Calculated mean nearest-neighbour distance and density of states near the Fermi level for films that contain iridium

Calculations with PBEsol in the unnamed plane-wave code give the mean nearest-neighbour distance and density of states near the Fermi level of the 17 films that contain iridium shown in the table.

| crystal | crystal structure | film | mean nearest-neighbour distance (Å) | DOS within 0.2 eV of the Fermi level (states/eV per atom) |
|---|---|---|---|---|
| Co2PtIrSi4(010) | – | 12 Å, Ir at the surface | 2.272 | 0.347 |
| IrMo(10-10) | R-3m | 5.5 Å | 2.642 | 1.117 |
| VRh5Ir3(100) | – | 8 Å, Ir at the surface | 2.567 | 1.220 |
| AlIr(110) | CsCl type | 8.5 Å | 2.539 | 0.420 |
| Th2CoIr(001) | – | 8 Å, Ir at the surface | 2.715 | 0.689 |
| Ti3Ir3S2O10(100) | – | 10 Å, S at the surface | 1.997 | 0.614 |
| CoNiIrSi6(100) | Imm2 | 3.8 Å | 2.298 | 0.525 |
| RhIr3(010) | C2/m | 8.1 Å | 2.588 | 1.284 |
| ZnGaCuIr(100) | I-4m2 | 3.8 Å | 2.473 | 0.384 |
| CoNi2IrSi4(010) | – | 12 Å, Ir at the surface | 2.268 | 0.434 |
| TiAlCoIr(110) | – | 8 Å, Ti at the surface | 2.493 | 0.781 |
| TiIrSi2(100) | Pmn2_1 | 7.8 Å | 2.428 | 0.570 |
| VIr3(311) | Cu3Au type | 3.4 Å | 2.474 | 1.458 |
| NiIrSn4(101) | P4/mmm | 14.5 Å | 2.679 | 0.335 |
| Ba2IrO4(100) | I4/mmm | 8.0 Å | 2.177 | 0.948 |
| Ti2IrRuSi4(100) | – | 8 Å, Ru at the surface | 2.415 | 0.593 |
| Co2Ir7Ru5Si14(110) | – | 15 Å, Co at the surface | 2.439 | 0.498 |

No clear trend connects the density of states near the Fermi level with the mean nearest-neighbour distance for these crystals. At one end of the density of states near the Fermi level range stands VIr3(311) with 1.458 states/eV per atom. At the other end stands NiIrSn4(101) with 0.335 states/eV per atom. For the 3 entries that contain nickel, the density of states near the Fermi level averages 0.431 states/eV per atom. For all other entries it averages 0.780 states/eV per atom.